## Table of density of states near the Fermi level, maximum atomic spin moment and work function for films that contain cobalt

Here we look at 15 films that contain cobalt. Their density of states near the Fermi level, maximum atomic spin moment and work function were calculated with LDA in GPAW and are given in the table. The calculations start from structures that had already been relaxed with PBEsol.

| crystal | crystal structure | film | DOS within 0.2 eV of the Fermi level (states/eV per atom) | max. spin moment of an atom (μB) | work function (eV) |
|---|---|---|---|---|---|
| FeCo(001) | – | 8 Å, Fe at the surface | 1.516 | 2.49 | 5.204 |
| FeCo2Pt(110) | – | 8 Å, Pt at the surface | 1.226 | 2.65 | 5.561 |
| Co2Pd3(111) | – | 11 Å, Co at the surface | 1.268 | 1.98 | 5.107 |
| FeCo3(111) | Cu3Au type | 6.0 Å | 1.106 | 2.54 | 4.273 |
| FeCoPt(0001) | – | 12 Å, Pt at the surface | 1.037 | 2.46 | 5.421 |
| Co2Cu3(001) | Immm | 6.3 Å | 1.369 | 1.70 | 4.019 |
| AlCo2Pt(110) | – | 8 Å, Pt at the surface | 1.270 | 1.29 | 5.576 |
| InCo2Au(100) | – | 7 Å, Co at the surface | 1.685 | 1.72 | 4.621 |
| CoNiPt(0001) | – | 12 Å, Pt at the surface | 1.149 | 1.75 | 5.553 |
| Fe3Co(010) | Cmmm | 4.0 Å | 1.034 | 2.59 | 4.140 |
| VCo2Si3(111) | – | 12 Å, V at the surface | 0.451 | 0.00 | 3.693 |
| Co4SiGe(010) | P2_1/m | 7.4 Å | 1.175 | 1.17 | 4.920 |
| FeCo2(0001) | – | 12 Å, Co at the surface | 1.613 | 1.97 | 5.436 |
| CoRuSi2(100) | P2_1 | 9.1 Å | 0.488 | 0.00 | 4.675 |
| CoNi(110) | P4/mmm | 10.3 Å | 1.296 | 1.83 | 5.170 |

A similar maximum atomic spin moment does not mean a similar work function: InCo2Au(100) has 1.72 μB and CoNiPt(0001) has 1.75 μB, but their work functions are 4.621 eV and 5.553 eV. For these crystals, the maximum atomic spin moment and the work function seem to vary independently of each other. If we split the table, the 3 crystals that contain silicon come to a mean maximum atomic spin moment of 0.39 μB, compared with 2.08 μB for the others.